# Selenium vacancies compared by outward shift of the neighbours and gap between filled and empty levels

The table collects r2SCAN+rVV10 results from VASP for the outward shift of the neighbours and gap between filled and empty levels of 13 selenium vacancies.

| crystal | crystal structure | defect | mean outward shift of neighbours (Å) | gap between filled and empty levels (eV) |
|---|---|---|---|---|
| GeSe | Pnma | Se vacancy, cell of 31 atoms | −0.45 | 0.74 |
| W2Mo2Te5Se3 | P3m1 | Se vacancy (site 3 of 3), cell of 35 atoms | −0.13 | 0.40 |
| W4TeSe7 | P3m1 | Se vacancy (site 6 of 7), cell of 35 atoms | −0.08 | 0.52 |
| W2TeSe3 | P3m1 | Se vacancy (site 3 of 6), cell of 35 atoms | −0.07 | 0.17 |
| WSeS | P6_3mc | Se vacancy, cell of 23 atoms | −0.06 | 0.49 |
| Mo4Te5Se3 | Pm | Se vacancy (site 2 of 3), cell of 23 atoms | −0.05 | 0.21 |
| MoSeS | P-6m2 | Se vacancy, cell of 23 atoms | −0.05 | 0.40 |
| Mo4Te4Se3S | Pm | Se vacancy (site 1 of 3), cell of 23 atoms | −0.04 | 0.03 |
| MoTeSe | P6_3mc | Se vacancy, cell of 23 atoms | −0.04 | 0.09 |
| Mo2TeSe3 | P3m1 | Se vacancy (site 1 of 3), cell of 23 atoms | −0.03 | 0.10 |
| WMoTeSe3 | P3m1 | Se vacancy (site 1 of 3), cell of 23 atoms | −0.03 | 0.07 |
| Mo2TeSeS2 | P3m1 | Se vacancy (site 2 of 2), cell of 35 atoms | −0.02 | 0.00 |
| SnSeS | P3m1 | Se vacancy (site 1 of 2), cell of 23 atoms | 0.01 | 0.13 |

In most cases, the crystal with the larger gap between filled and empty levels has the smaller outward shift of the neighbours. The Se vacancy in SnSeS departs from this trend: its gap between filled and empty levels is larger than that of the Se vacancy in Mo4Te4Se3S (0.13 eV against 0.03 eV), yet its outward shift of the neighbours is larger (0.01 Å against −0.04 Å). The Se vacancy in SnSeS has the largest outward shift of the neighbours in the table (0.01 Å), and the Se vacancy in GeSe has the smallest outward shift of the neighbours (−0.45 Å).